For 13 crystals that contain bismuth, the elastic constant C33 and effective hole mass were calculated with PBEsol using the unnamed code, and the results are given below.

| crystal | structure | C33 (GPa) | hole mass (mₑ) |
|---|---|---|---|
| LaBiTeO2 | I4mm | 97.5 | 0.54 |
| Li3BiSe3 | R3c | 36.6 | 0.71 |
| LaAl2BiO6 | P-3m1 | 251.9 | 1.91 |
| ScAlBi2O6 | R3 | 164.1 | 1.02 |
| CaLiBi | P4/nmm | 45.5 | 0.16 |
| GaBiTeO6 | P312 | 176.9 | 0.62 |
| Li4TaNb2BiO12 | R3 | 241.2 | 2.46 |
| InBiS3 | R3c | 72.9 | 0.77 |
| NaZr2BiO6 | R3 | 162.5 | 2.88 |
| Tl3BiSe3 | R3m | 26.3 | 0.27 |
| CaMg2Bi2 | P-3m1 | 62.2 | 0.09 |
| ZrTiCo2Bi2 | P-4m2 | 255.4 | 1.14 |
| Li4TaNbVBiO12 | R3 | 232.7 | 2.04 |

The elastic constant C33 ranges from 26.3 GPa for Tl3BiSe3 to 255.4 GPa for ZrTiCo2Bi2. As a tendency, the elastic constant C33 grows with the effective hole mass across these crystals. The tendency does not hold for NaZr2BiO6 and ZrTiCo2Bi2. With 2.88 mₑ against 1.14 mₑ, NaZr2BiO6 leads in effective hole mass, while its elastic constant C33 of 162.5 GPa is lower than the 255.4 GPa of ZrTiCo2Bi2. For the 7 crystals that contain oxygen, the mean elastic constant C33 comes to 189.5 GPa. The remaining crystals average 83.2 GPa.

The results say nothing about whether all of these crystals can be made, and some of them exist only on paper.